# Distance to the site's neighbours and change in volume per atom for a set of point defects in crystals that contain cobalt

This table gives the distance to the site's neighbours and change in volume per atom for 10 point defects in crystals that contain cobalt. The values come from calculations with PBE, done in CP2K 2026.2.

```
crystal	crystal structure	defect	mean distance to neighbours (Å)	change in volume (%)
Al2CoPt	P4/mmm	25% Pd	2.791	-0.14
AlCo	CsCl type	12.5% Ru	2.507	2.52
Co2NiS4	spinel	Pt-doped, cell of 28 atoms	2.377	2.32
CoNiSi4	Pmmn	Pt-doped, cell of 24 atoms	2.477	3.62
CoGe	P2_13	12.5% Cu	2.681	1.91
CoP3	Im-3	Ir-doped, cell of 32 atoms	2.330	1.95
TiCoSi	P-62m	11.1% As	2.530	0.50
TiAlCoNi	P4mm	25% W	2.758	-2.16
Al2CoIr	P4/mmm	25% Ga	2.726	1.07
Co3PdSi4	R3	25% Ga	2.664	3.35
```

The change in volume per atom is largest for Pt-doped CoNiSi4, with 3.62 %. It is smallest for TiAlCoNi with 25% W, with -2.16 %. The table shows an inverse link. A larger distance to the site's neighbours mostly comes with a smaller change in volume per atom. Compare Co3PdSi4 with 25% Ga with Ir-doped CoP3. The distance to the site's neighbours is larger for Co3PdSi4 with 25% Ga (2.664 Å) than for Ir-doped CoP3 (2.330 Å). Still, the change in volume per atom of Co3PdSi4 with 25% Ga is larger, at 3.35 % against 1.95 %. CoGe with 12.5% Cu is another exception. Its distance to the site's neighbours is larger than that of TiCoSi with 11.1% As, at 2.681 Å against 2.530 Å. Yet its change in volume per atom is larger, at 1.91 % against 0.50 %. The 4 crystals that contain aluminium have a mean change in volume per atom of 0.32 %. For the others, the mean is 2.27 %.